The effective hole mass and band gap of 8 crystals of three elements were calculated with optB88-vdW in VASP and are tabulated below. The crystal structures were relaxed beforehand with PBE+D3(BJ).

```json
[
  {"crystal": "Mo4SeS7", "structure": "P3m1", "hole mass (mₑ)": 0.94, "band gap (eV)": 0.605},
  {"crystal": "Mo3Se5S", "structure": "Cm", "hole mass (mₑ)": 0.86, "band gap (eV)": 0.727},
  {"crystal": "MoSeS", "structure": "P6_3mc", "hole mass (mₑ)": 0.80, "band gap (eV)": 0.672},
  {"crystal": "ZrHf2S6", "structure": "C2/m", "hole mass (mₑ)": 0.64, "band gap (eV)": 0.781},
  {"crystal": "ZrHfI8", "structure": "P2", "hole mass (mₑ)": 0.63, "band gap (eV)": 1.725},
  {"crystal": "Sn3SeS5", "structure": "P3m1", "hole mass (mₑ)": 0.56, "band gap (eV)": 0.731},
  {"crystal": "Al8Se5S3", "structure": "Pm", "hole mass (mₑ)": 0.48, "band gap (eV)": 1.268},
  {"crystal": "Ga2SeS", "structure": "P3m1", "hole mass (mₑ)": 0.28, "band gap (eV)": 1.024}
]
```

The band gap ranges from 0.605 eV for Mo4SeS7 to 1.725 eV for ZrHfI8. Effective hole mass and band gap tend to move in opposite directions, a larger effective hole mass mostly going with a smaller band gap. ZrHfI8 departs from this: its effective hole mass is larger than that of Ga2SeS (0.63 mₑ against 0.28 mₑ), yet its band gap is larger (1.725 eV against 1.024 eV).